For 15 crystals that contain potassium, the Young's modulus and Debye temperature were calculated with PET-OMat-S, using UPET 0.3.1, and are collected in the table below. The mean atomic mass in the table is fixed by the formula of each crystal, so no calculation is needed for it.

\begin{tabular}{lrrr}
\hline
crystal & Young's modulus (GPa) & mean atomic mass (u) & elastic Debye temperature (K) \\
\hline
KPbBi (Imma) & 13.4 & 151.8 & 84.7 \\
K2CuPbBr6 (Fm-3m) & 15.8 & 82.8 & 122.5 \\
Cs3K9In2As6 (Pm) & 13.9 & 71.5 & 128.2 \\
K2AgBi (Cmcm) & 21.5 & 98.8 & 137.9 \\
K6ZnTe4 (P6\_3mc) & 18.3 & 73.7 & 147.7 \\
K6NbSbSe8 (R3) & 18.9 & 67.6 & 153.2 \\
KMnAs (P4/nmm) & 24.0 & 56.3 & 200.4 \\
K2NiAs2 (Cmcm) & 30.1 & 57.3 & 204.2 \\
K5NaMnCl8 (Immm) & 22.4 & 37.1 & 222.6 \\
K2SiF6 (Fm-3m) & 22.7 & 24.5 & 243.2 \\
K2Na4MnCl8 (I4/mmm) & 29.0 & 33.9 & 261.3 \\
KV2SbO8 (R-3) & 51.1 & 32.6 & 349.3 \\
KLaHf2O6 (Pmm2) & 207.0 & 63.1 & 455.1 \\
K2NbBiO6 (P4/mmm) & 204.3 & 47.6 & 533.8 \\
K2WSnO6 (Fm-3m) & 240.3 & 47.7 & 561.9 \\
\hline
\end{tabular}

The highest Young's modulus belongs to K2WSnO6, at 240.3 GPa. The lowest Young's modulus belongs to KPbBi, at 13.4 GPa. On the whole, the Debye temperature and the Young's modulus rise together: where the Debye temperature is higher, the Young's modulus is mostly higher too.

Compare K5NaMnCl8 with KMnAs: the Debye temperature is higher for K5NaMnCl8 (222.6 K) than for KMnAs (200.4 K), while the Young's modulus of K5NaMnCl8 (22.4 GPa) is lower than that of KMnAs (24.0 GPa). This is an exception to the tendency. Among the crystals, 4 contain oxygen. Their mean Young's modulus is 175.7 GPa, while the other crystals have a mean of 20.9 GPa.

Not all of these crystals are known to exist outside of calculations, and results of this kind do not decide whether they can be made.